16 point defects in crystals that contain oxygen are listed below with their change in volume per atom, maximum gap near the Fermi level and distance to the site's neighbours. All values were calculated with HISS in the unnamed code.

| crystal | crystal structure | defect | change in volume (%) | max. gap near the Fermi level (eV) | mean distance to neighbours (Å) |
|---|---|---|---|---|---|
| SrTiO3 | I4/mcm | Mg-doped, cell of 40 atoms | -1.62 | 4.359 | 2.687 |
| Ta2O5 | Pmmn | 5% As | 4.64 | 2.105 | 2.402 |
| TiZnO3 | R-3 | Hg-doped, cell of 40 atoms | 2.29 | 5.266 | 2.308 |
| LiNbO2 | P6_3/mmc | V-doped, cell of 32 atoms | -1.68 | 2.078 | 2.074 |
| Mg3Nb6O11 | P-3m1 | Ta-doped, cell of 40 atoms | 0.05 | 1.593 | 2.101 |
| In2O3 | R-3c | 3.57% Li | -0.03 | 1.703 | 2.172 |
| SiO2 | Ibam | 8.33% Se | 8.77 | 6.029 | 2.202 |
| YVO4 | I4_1/a | Hf-doped, cell of 24 atoms | 3.15 | 3.767 | 1.962 |
| Sr2TiO4 | I4/mmm | 12.5% Se | 30.23 | 3.784 | 3.023 |
| Bi2SeO2 | I4/mmm | C-doped, cell of 25 atoms | 7.13 | 1.653 | 3.622 |
| Ba2LaRuO6 | P-1 | Se-doped, cell of 40 atoms | 3.74 | 2.688 | 2.389 |
| TiO2 | P4_2/mnm | Se-doped, cell of 48 atoms | 3.54 | 3.015 | 2.395 |
| NbAlO4 | C2/m | 25% Ga | 1.44 | 6.043 | 1.962 |
| In2CdO4 | spinel | 25% Ga | -4.65 | 3.652 | 2.027 |
| MgAl2O4 | Cmcm | Co-doped, cell of 70 atoms | 0.52 | 4.213 | 1.974 |
| SrWO4 | I4_1/a | K-doped, cell of 24 atoms | 2.54 | 5.481 | 2.714 |

The distance to the site's neighbours and the maximum gap near the Fermi level show no consistent connection here.